**Properties of films that contain arsenic: electron affinity and band gap**

The table below gives the electron affinity and band gap of 10 films that contain arsenic, all calculated with PBE in CP2K 2026.2. The geometries were taken from an earlier relaxation with PBEsol.

```
crystal,crystal structure,film,electron affinity (eV),band gap (eV)
AlGaIn3As5(010),Cm,6.3 Å,4.6,0.373
Al2In3SbAs4(010),Cm,6.4 Å,4.7,0.311
In3As2N(11-20),P3m1,6.0 Å,4.5,0.392
BaSrHgAs2(11-20),P3m1,9.2 Å,3.0,0.851
Ga3In2As5(100),C2,18.5 Å,3.8,0.869
AlGa3As2P2(010),Cm,9.8 Å,4.4,0.861
AlGa2As3(010),Imm2,18.1 Å,4.2,0.869
Ga2AsP(010),Cm,17.6 Å,3.8,1.182
GaAlAs2(11-20),P3m1,4.0 Å,3.8,1.897
Al2InAs3(11-20),P3m1,4.1 Å,3.7,1.818
```

A larger band gap generally goes with a smaller electron affinity in this table, with some exceptions. The tendency does not hold for Ga2AsP(010) and BaSrHgAs2(11-20). With a band gap of 1.182 eV, Ga2AsP(010) exceeds BaSrHgAs2(11-20) (0.851 eV), while its electron affinity of 3.8 eV is larger than the 3.0 eV of BaSrHgAs2(11-20). The band gap is largest for GaAlAs2(11-20) and smallest for Al2In3SbAs4(010), the two values being 1.897 eV and 0.311 eV.